The table covers 6 films with (11-20) faces. Each row gives the ionisation energy, surface energy relative to the bulk and H2, electron affinity and minimum direct gap as calculated with r2SCAN in GPAW.

```
crystal,crystal structure,film,ionisation energy (eV),surface energy against bulk and H2 (J/m²),electron affinity (eV),minimum direct gap (eV)
Si(11-20),R-3,"16.4 Å, H-capped",4.5,0.078,3.99,0.5
Ge3Sn(11-20),R3m,"8.3 Å, H-capped",4.6,0.343,3.54,1.2
Si5Sn(11-20),P3m1,"6.0 Å, H-capped",5.0,0.099,3.26,1.7
SiGe(11-20),wurtzite,"7.9 Å, H-capped",4.9,0.252,2.95,2.4
Si3Sn(11-20),P3m1,"4.0 Å, H-capped",5.7,0.148,2.63,3.3
SiC(11-20),wurtzite,"7.7 Å, H-capped",5.3,-0.008,1.86,3.5
```

There is a tendency for the ionisation energy to be higher where the minimum direct gap is larger. SiGe(11-20) has a larger minimum direct gap than Si5Sn(11-20) (2.4 eV vs. 1.7 eV), yet the ionisation energy of SiGe(11-20) is lower: 4.9 eV vs. 5.0 eV.